### Electron affinity and band gap of films with (010) faces

The table lists the electron affinity and band gap of 11 films with (010) faces, calculated with PBEsol in GPAW.

```
crystal,crystal structure,film,electron affinity (eV),band gap (eV)
AlGa2As3(010),Imm2,6.0 Å,5.049,0.2
Si2GeSnC2(010),Cm,6.9 Å,4.580,0.2
Hg2TeSe(010),Pmc2_1,7.7 Å,4.497,0.4
AlGa4InAs6(010),Cm,12.2 Å,4.248,0.8
Sc2GeTe2Se2(010),Imm2,8.5 Å,4.238,0.5
ZnCd3Se2S2(010),Cm,8.3 Å,4.159,1.8
Mg3ZnCd2Te6(010),Cm,13.6 Å,3.760,1.8
Al2InAs2P(010),Cm,4.1 Å,3.744,1.8
TaAlO4(010),C2/c,5.0 Å,3.676,3.1
GaIn3As4(010),Cm,4.2 Å,3.626,1.5
Ca2CuO3(010),Immm,7.6 Å,3.458,0.6
```

The electron affinity ranges from 3.458 eV for Ca2CuO3(010) to 5.049 eV for AlGa2As3(010). In most of the table, where the band gap is larger, the electron affinity is smaller. The tendency does not hold for ZnCd3Se2S2(010) and Ca2CuO3(010). The band gap of ZnCd3Se2S2(010), 1.8 eV, is larger than that of Ca2CuO3(010), 0.6 eV, but its electron affinity, 4.159 eV, is larger than the 3.458 eV of Ca2CuO3(010). In the same way, the electron affinity of Mg3ZnCd2Te6(010) (3.760 eV) is larger than that of GaIn3As4(010) (3.626 eV), even though Mg3ZnCd2Te6(010) has the larger band gap of the two (1.8 eV and 1.5 eV respectively).